## Single layers compared by electron affinity and band gap

The table below lists the electron affinity and band gap of 10 single layers, all calculated with PBE in VASP 6.6.1.

| crystal | electron affinity (eV) | band gap (eV) |
|---|---|---|
| Sc2Ge2S5 | 5.02 | 1.059 |
| Ga3AlN4 | 2.88 | 2.416 |
| MnPtS4 | 5.49 | 0.686 |
| NiI2 | 4.90 | 0.373 |
| KBr | 1.61 | 4.428 |
| Zr2Hf2Se5S3 | 5.11 | 0.678 |
| ZrHfPtS6 | 4.96 | 1.385 |
| Cd2Br3Cl | 4.08 | 3.256 |
| Zr3Se4S2 | 5.11 | 0.636 |
| CdH2O2 | 2.24 | 2.272 |

- Of all the crystals listed, KBr has the largest band gap and NiI2 the smallest band gap: 4.428 eV and 0.373 eV, respectively.
- The band gap and the electron affinity tend to move in opposite directions here. Where the band gap is larger, the electron affinity is usually smaller.
- It doesn't hold for MnPtS4 and NiI2. With 0.686 eV against 0.373 eV, MnPtS4 has the larger band gap of the two, yet its electron affinity (5.49 eV) is larger than that of NiI2 (4.90 eV).
- Split the table by whether the crystals contain sulfur: the 5 that do average 0.889 eV in band gap, the others 2.549 eV.